Crystals of two elements compared by Young's moduli

We calculate the Young's moduli of 11 crystals of two elements. We use LDA and run the calculations in CP2K. The table below shows the results. Mean atomic mass is a property of the formula. It is not an output of the calculations.

| crystal | structure | mean atomic mass (u) | Young's modulus (GPa) |
|---|---|---|---|
| SiO2 | I4_1/amd | 20.03 | 398.3 |
| GeC | wurtzite | 42.32 | 398.2 |
| Si5Pb | P3m1 | 57.94 | 115.0 |
| YP | rock salt | 59.94 | 163.8 |
| GaCo | CsCl type | 64.33 | 202.3 |
| AlSb | Pa-3 | 74.37 | 87.2 |
| ZrSe2 | P2_1/c | 83.06 | 76.9 |
| ZnAg | WC type | 86.62 | 103.0 |
| SbAs3 | Pm | 86.63 | 80.1 |
| InSe | C2/m | 96.90 | 46.5 |
| GeTe | Pnma | 100.11 | 103.3 |

At the top of the Young's modulus scale stands SiO2, with 398.3 GPa. At the bottom stands InSe, with 46.5 GPa. The mean atomic mass and the Young's modulus tend to move in opposite directions. A higher mean atomic mass usually goes with a lower Young's modulus. An exception is GeTe against ZrSe2: GeTe has the higher mean atomic mass of the two (100.11 u against 83.06 u), yet its Young's modulus of 103.3 GPa is higher than that of ZrSe2 (76.9 GPa).